We calculated effective electron mass and minimum direct gap for 7 crystals that contain barium. The runs used optB86b-vdW in VASP 6.6.1. Results are in the table. Geometry relaxation was done with a different method, r2SCAN, before these calculations. Mean atomic mass comes from the chemical formula, not from the calculations.

<table>
<tr><th>crystal</th><th>structure</th><th>mean atomic mass (u)</th><th>electron mass (mₑ)</th><th>minimum direct gap (eV)</th></tr>
<tr><td>BaHfAl2O6</td><td>P4/mmm</td><td>47</td><td>0.56</td><td>2.546</td></tr>
<tr><td>BaSrTi2O6</td><td>Cm</td><td>42</td><td>0.78</td><td>2.291</td></tr>
<tr><td>BaCaTi2O6</td><td>P4/mmm</td><td>37</td><td>0.58</td><td>2.037</td></tr>
<tr><td>Ba2HfTiO6</td><td>Amm2</td><td>60</td><td>2.79</td><td>3.013</td></tr>
<tr><td>BaCaHf2O6</td><td>I-42m</td><td>63</td><td>0.83</td><td>4.166</td></tr>
<tr><td>BaSrCu2S2F2</td><td>P4mm</td><td>57</td><td>0.33</td><td>1.654</td></tr>
<tr><td>BaTiO3</td><td>P4mm</td><td>47</td><td>0.63</td><td>2.232</td></tr>
</table>

BaCaHf2O6 has the largest minimum direct gap in the table, at 4.166 eV. BaSrCu2S2F2 has the smallest, at 1.654 eV. In most cases, a larger effective electron mass goes with a larger minimum direct gap. BaTiO3 and BaHfAl2O6 do not fit. With 0.63 mₑ against 0.56 mₑ, BaTiO3 has the larger effective electron mass. Its minimum direct gap, 2.232 eV, is nonetheless smaller than that of BaHfAl2O6, 2.546 eV.